# Table of linear thermal expansion coefficient at 300 K, Poisson's ratio and entropy at 298 K for crystals that contain zinc

The linear thermal expansion coefficient at 300 K, Poisson's ratio and entropy at 298 K in this table were calculated for 9 crystals that contain zinc with PBEsol. The calculations were run in VASP.

| crystal | structure | linear thermal expansion at 300 K (×10⁻⁶/K) | Poisson's ratio | entropy at 298 K (J/(K·mol of atoms)) |
|---|---|---|---|---|
| Zn3CdTe4 | P-43m | 7.45 | 0.3132 | 42.6 |
| MgZnO2 | I4_1/amd | 12.19 | 0.2704 | 18.8 |
| ZnAlInSe4 | I-4 | 7.95 | 0.2666 | 36.5 |
| SrZn2P2 | P-3m1 | 12.67 | 0.2409 | 31.7 |
| ZnHg3Te4 | P-43m | 6.70 | 0.3418 | 50.1 |
| ZnHg2Te3 | P3m1 | 5.63 | 0.3360 | 49.5 |
| Y2ZnHg | Heusler | 12.12 | 0.3081 | 46.8 |
| Zn3HgSe4 | P-43m | 6.64 | 0.3306 | 39.5 |
| Zn3HgS4 | P-43m | 6.21 | 0.3347 | 32.8 |

Where the linear thermal expansion coefficient at 300 K is larger, the Poisson's ratio is mostly lower. ZnHg3Te4 goes against this trend. Its linear thermal expansion coefficient at 300 K is larger than that of Zn3HgS4, 6.70 ×10⁻⁶/K against 6.21 ×10⁻⁶/K. Yet its Poisson's ratio is higher, 0.3418 against 0.3347. ZnHg3Te4 shows the highest Poisson's ratio in the table (0.3418), while the lowest belongs to SrZn2P2 (0.2409). The 5 crystals that contain mercury have a mean Poisson's ratio of 0.3302, and the others one of 0.2728.